Using GPAW at the r2SCAN level, the mean nearest-neighbour distance, Young's modulus and elastic constant C11 were worked out for 10 crystals that contain indium, as the table shows.

```
crystal     structure  mean nearest-neighbour distance (Å)  Young's modulus (GPa)  C11 (GPa)
GaInS3            R3c                               2.4275                  71.43     142.28
AlIn2P3         I-4m2                               2.4678                 100.36     137.93
AlInP2           P3m1                               2.4168                 104.46     136.62
Ga5InAs6         P3m1                               2.4668                 106.83     133.88
In3As2P         I-4m2                               2.6047                  79.66     109.91
Ga2InSb2As      I-4m2                               2.6128                  79.17     102.57
InAlSb2          P3m1                               2.7126                  68.19      88.28
AlIn2Sb3         P3m1                               2.7471                  65.55      86.80
AgInTe2         I-42d                               2.7967                  38.60      53.71
Cs2InAgBr6      Fm-3m                               2.9564                  29.51      43.25
```

The Young's modulus ranged from 29.51 GPa for Cs2InAgBr6 to 106.83 GPa for Ga5InAs6. Crystals with a larger mean nearest-neighbour distance mostly had a lower Young's modulus. One exception was AlIn2P3 compared with GaInS3. Its mean nearest-neighbour distance was larger, at 2.4678 Å versus 2.4275 Å, but its Young's modulus, at 100.36 GPa, was higher than the 71.43 GPa of GaInS3. For the 3 crystals that contain phosphorus, the average Young's modulus was 94.83 GPa. The remaining crystals averaged 65.61 GPa.